The density of states near the Fermi level and mean nearest-neighbour distance given here for 9 crystals that contain antimony are calculated values, obtained with PBE in VASP 6.6.1.

<table>
<tr><th>crystal</th><th>structure</th><th>DOS within 0.2 eV of the Fermi level (states/eV per atom)</th><th>mean nearest-neighbour distance (Å)</th></tr>
<tr><td>Ga2Ru3Sb2</td><td>C2/m</td><td>0.633</td><td>2.577</td></tr>
<tr><td>MnNi2Sb</td><td>Heusler</td><td>0.580</td><td>2.625</td></tr>
<tr><td>Au2Sb</td><td>P4/nmm</td><td>0.443</td><td>2.853</td></tr>
<tr><td>In3Ag3Sb2</td><td>Pmm2</td><td>0.405</td><td>2.851</td></tr>
<tr><td>GaInSbN</td><td>P222_1</td><td>0.381</td><td>2.300</td></tr>
<tr><td>Cu2Sb</td><td>P4/nmm</td><td>0.316</td><td>2.615</td></tr>
<tr><td>Al3Sb2As3P2</td><td>R3m</td><td>0.244</td><td>2.490</td></tr>
<tr><td>Al2In2Sb3N</td><td>Pmm2</td><td>0.215</td><td>2.422</td></tr>
<tr><td>Al2B2SbN3</td><td>Amm2</td><td>0.187</td><td>1.671</td></tr>
</table>

Values of density of states near the Fermi level extend from 0.187 states/eV per atom, calculated for Al2B2SbN3, up to 0.633 states/eV per atom, calculated for Ga2Ru3Sb2. As a rule, crystals whose density of states near the Fermi level is higher also have a larger mean nearest-neighbour distance. An exception is formed by Ga2Ru3Sb2 and In3Ag3Sb2: Ga2Ru3Sb2 has the higher density of states near the Fermi level (0.633 states/eV per atom against 0.405 states/eV per atom), yet its mean nearest-neighbour distance is smaller (2.577 Å against 2.851 Å). GaInSbN and Al3Sb2As3P2 constitute a further case that runs counter to the tendency. The density of states near the Fermi level is higher for GaInSbN, at 0.381 states/eV per atom versus 0.244 states/eV per atom, whereas the mean nearest-neighbour distance is smaller for GaInSbN (2.300 Å) than for Al3Sb2As3P2 (2.490 Å). The 3 crystals that contain aluminium have a mean density of states near the Fermi level of 0.215 states/eV per atom, against 0.460 states/eV per atom for the remaining ones.